The table below lists the effective hole mass and minimum direct gap of 11 crystals of three elements, as calculated with optB88-vdW in SIESTA. Before the present calculations, r2SCAN+D3(BJ) had been used to relax the crystal structures. The mean atomic mass listed in the table is not a result of the calculations but follows directly from the chemical formula.

| crystal | structure | hole mass (mₑ) | mean atomic mass (u) | minimum direct gap (eV) |
|---|---|---|---|---|
| In3Se2S | Cm | 0.2 | 89 | 0.515 |
| GaInS2 | P6_3mc | 0.3 | 62 | 1.035 |
| PtSn2S6 | C2/m | 0.6 | 69 | 1.507 |
| HfSeS | C2/m | 0.3 | 97 | 0.850 |
| B2PN | Amm2 | 0.5 | 17 | 1.374 |
| GaInSe2 | P3m1 | 0.2 | 86 | 0.521 |
| MgSn5O6 | P4mm | 1.5 | 59 | 1.472 |
| ZnSn5O6 | P4mm | 1.4 | 63 | 1.341 |
| Mo2SeS3 | P2_1/m | 0.8 | 61 | 1.448 |
| Sn2Se3S | Pc | 1.3 | 84 | 0.895 |
| HfSeS | P2_1/m | 0.3 | 97 | 0.944 |

In general, the larger the minimum direct gap, the lower the mean atomic mass, with some exceptions. The comparison of PtSn2S6 with B2PN runs against this tendency. Although the minimum direct gap of PtSn2S6 is larger, at 1.507 eV compared with 1.374 eV, its mean atomic mass of 69 u is higher than the 17 u of B2PN.

At the upper end of the range, PtSn2S6 reaches a minimum direct gap of 1.507 eV. At the lower end stands In3Se2S, with 0.515 eV. Taking separately the 3 crystals that contain indium, one obtains a mean minimum direct gap of 0.690 eV. The other crystals give a mean of 1.229 eV.